For 14 films that contain arsenic, the surface energy and mean nearest-neighbour distance were calculated with SevenNet-l3i5 using SevenNet 0.13.0 and are given below.

| crystal | crystal structure | film | surface energy (J/m²) | mean nearest-neighbour distance (Å) |
|---|---|---|---|---|
| In3Sb2As(11-20) | P3m1 | 6.8 Å | 0.32 | 2.77 |
| ZnPtAs2(11-20) | R3m | 4.1 Å | 0.29 | 2.50 |
| TaNbAsP(010) | Imm2 | 6.8 Å | 2.12 | 2.49 |
| RuAs(001) | Pnma | 6.3 Å | 1.08 | 2.49 |
| SrFe2As2(101) | I4/mmm | 11.1 Å | 0.80 | 2.48 |
| GaAs(110) | zinc blende | 8.2 Å | 0.55 | 2.46 |
| GaAl3As4(010) | Cm | 9.9 Å | 0.59 | 2.46 |
| CdGeAs2(110) | I-42d | 4.2 Å | 0.40 | 2.45 |
| Ga3SbAsP(11-20) | P3m1 | 8.1 Å | 0.48 | 2.44 |
| Al3AsP2(11-20) | P3m1 | 9.8 Å | 0.79 | 2.37 |
| NiAsSe(001) | P2_13 | 5.9 Å | 0.43 | 2.36 |
| GaIn2As2N(100) | I-4m2 | 8.0 Å | 0.53 | 2.31 |
| Ga3AsPN(11-20) | P3m1 | 7.5 Å | 0.31 | 2.15 |
| BAs(110) | zinc blende | 5.1 Å | 1.14 | 2.00 |

The highest surface energy in the table is found for TaNbAsP(010) (2.12 J/m²), the lowest for ZnPtAs2(11-20) (0.29 J/m²). The mean nearest-neighbour distance and the surface energy vary largely independently of each other in the table. TaNbAsP(010) and SrFe2As2(101) have nearly the same mean nearest-neighbour distance (2.49 Å and 2.48 Å), but clearly different values of surface energy (2.12 J/m² and 0.80 J/m²).